Calculated degree of spin polarisation near the Fermi level and Fermi velocity of crystals of space group P-6m2

Calculations with SCAN in VASP were carried out for 7 crystals of space group P-6m2. The table gives the resulting degree of spin polarisation near the Fermi level and Fermi velocity. Prior to these calculations, all structures had been relaxed using PBEsol. The mean atomic mass is derived from the formula alone and does not come from the calculations.

```json
[
  {"crystal": "MgNiAsCl", "mean atomic mass (u)": 48.34, "degree of spin polarisation (%)": 50.6, "mean Fermi velocity (×10⁵ m/s)": 2.15},
  {"crystal": "CrWN2", "mean atomic mass (u)": 65.96, "degree of spin polarisation (%)": 81.7, "mean Fermi velocity (×10⁵ m/s)": 2.53},
  {"crystal": "Fe2CoNi", "mean atomic mass (u)": 57.33, "degree of spin polarisation (%)": 73.4, "mean Fermi velocity (×10⁵ m/s)": 2.64},
  {"crystal": "CoNiRu2", "mean atomic mass (u)": 79.94, "degree of spin polarisation (%)": 16.7, "mean Fermi velocity (×10⁵ m/s)": 3.70},
  {"crystal": "CoNiPd2", "mean atomic mass (u)": 82.62, "degree of spin polarisation (%)": 71.0, "mean Fermi velocity (×10⁵ m/s)": 3.76},
  {"crystal": "In2CoCu", "mean atomic mass (u)": 88.03, "degree of spin polarisation (%)": 19.8, "mean Fermi velocity (×10⁵ m/s)": 4.67},
  {"crystal": "CoRu3", "mean atomic mass (u)": 90.54, "degree of spin polarisation (%)": 17.1, "mean Fermi velocity (×10⁵ m/s)": 5.08}
]
```

Of the crystals in the table, CoRu3 has the highest Fermi velocity (5.08 ×10⁵ m/s) and MgNiAsCl the lowest (2.15 ×10⁵ m/s). A higher Fermi velocity generally goes together with a higher mean atomic mass in this table. The tendency does not hold for Fe2CoNi and CrWN2. Although the Fermi velocity of Fe2CoNi is higher (2.64 ×10⁵ m/s, compared with 2.53 ×10⁵ m/s), its mean atomic mass of 57.33 u is lower than the 65.96 u of CrWN2. For the 4 entries that contain nickel, the Fermi velocity averages 3.06 ×10⁵ m/s. The remaining entries average 4.09 ×10⁵ m/s.